Computed values for crystals of three elements: density, mean nearest-neighbour distance and formation energy

Calculations with PBE+D3(BJ) in VASP give the density, mean nearest-neighbour distance and formation energy of the 16 crystals of three elements listed in the table below. The mean atomic mass in the table is not a result of the calculations. It follows directly from the formula.

```
crystal   structure  density (g/cm³)  mean atomic mass (u)  mean nearest-neighbour distance (Å)  formation energy (eV/atom)
Ga2SeS        P-6m2            4.551                 62.62                               2.4065                      -0.630
InSbSe3         R3m            6.119                 94.70                               2.7688                      -0.394
ReMoSe4        C2/m            8.500                 99.67                               2.5135                      -0.406
GeSbSe         Pnna            5.262                 91.12                               2.4877                      -0.092
LaAsI6           R3            4.945                121.90                               2.9155                      -1.155
CdHgCl4        C2/m            4.929                 75.80                               2.6656                      -0.922
SiPbP2          R3m            4.859                 74.31                               2.3401                       0.089
TaAsCl        P-3m1            8.588                 97.11                               2.5964                      -0.468
Hf3Se2S4        P-1            6.725                 91.29                               2.5609                      -1.575
Hf5Se8S2      P-3m1            7.423                105.89                               2.6316                      -1.408
CdGeBr6          R3            4.667                 83.06                               2.5509                      -0.819
Ga3InSe4       P3m1            5.170                 79.98                               2.5136                      -0.520
CdPbO2       P2_1/m            7.681                 87.90                               2.2288                      -0.943
HfTi3S8       P-3m1            4.249                 48.21                               2.4299                      -1.467
In3B5N8        P3m1            4.660                 31.91                               1.8085                       0.157
In2PBr          R3m            4.394                 85.13                               2.7132                      -0.229
```

On the whole, the mean atomic mass is higher where the density is higher. This is a tendency, not a strict law. The tendency does not hold for CdPbO2 and LaAsI6. Here the crystal with the higher density, CdPbO2 (7.681 g/cm³ against 4.945 g/cm³), has the lower mean atomic mass: 87.90 u against 121.90 u. The lower density of LaAsI6 compared with CdPbO2 comes from the space its atoms occupy. The volume per atom is 40.9 Å³ for LaAsI6 and 19.0 Å³ for CdPbO2, and this outweighs the heavier atoms of LaAsI6, since density is mean atomic mass over volume per atom. SiPbP2 and In2PBr also do not follow the tendency. With 4.859 g/cm³, the density of SiPbP2 is higher than the 4.394 g/cm³ of In2PBr, while the mean atomic mass of SiPbP2, 74.31 u, is lower than that of In2PBr, 85.13 u. Comparing In2PBr with SiPbP2, the lower density of In2PBr despite its heavier atoms follows entirely from its larger volume per atom, 32.2 Å³ against 25.4 Å³. Mean atomic mass divided by volume per atom gives the density, and here the denominator dominates. In density, CdGeBr6 and In3B5N8 are almost alike, at 4.667 g/cm³ and 4.660 g/cm³. In mean atomic mass they are not: CdGeBr6 has 83.06 u, In3B5N8 has 31.91 u.